**Survey of mean nearest-neighbour distance and surface energy across films that contain cobalt**

This table gives the mean nearest-neighbour distance and surface energy of 10 films that contain cobalt. The values are results of calculations with PET-OMat-S in UPET 0.3.1.

\begin{tabular}{lrrrr}
\hline
crystal & crystal structure & film & mean nearest-neighbour distance (Å) & surface energy (J/m²) \\
\hline
Li2MnCoAs2(001) & P-4m2 & 18.7 Å & 2.493 & 0.29 \\
Co2NiGe(110) & Heusler & 4.0 Å & 2.410 & 1.61 \\
HfCo(110) & CsCl type & 13.2 Å & 2.655 & 1.52 \\
Co2NiSiGe(11-20) & P3m1 & 7.6 Å & 2.324 & 1.67 \\
HfGaCo(10-10) & P-62m & 6.0 Å & 2.510 & 2.00 \\
CoNi2Si6(100) & Immm & 3.8 Å & 2.305 & 1.38 \\
FeCo(11-20) & R-3m & 5.1 Å & 2.403 & 2.41 \\
CoNiGe2(010) & Pmn2\_1 & 21.3 Å & 2.352 & 1.89 \\
VAlCo2(110) & Heusler & 6.0 Å & 2.417 & 2.21 \\
FeCoNiPt(110) & Pmm2 & 6.3 Å & 2.509 & 1.83 \\
\hline
\end{tabular}

Knowing the mean nearest-neighbour distance of a crystal in this table does not tell us much about its surface energy. Of all entries, FeCo(11-20) has the highest surface energy (2.41 J/m²). At the other end stands Li2MnCoAs2(001), with 0.29 J/m².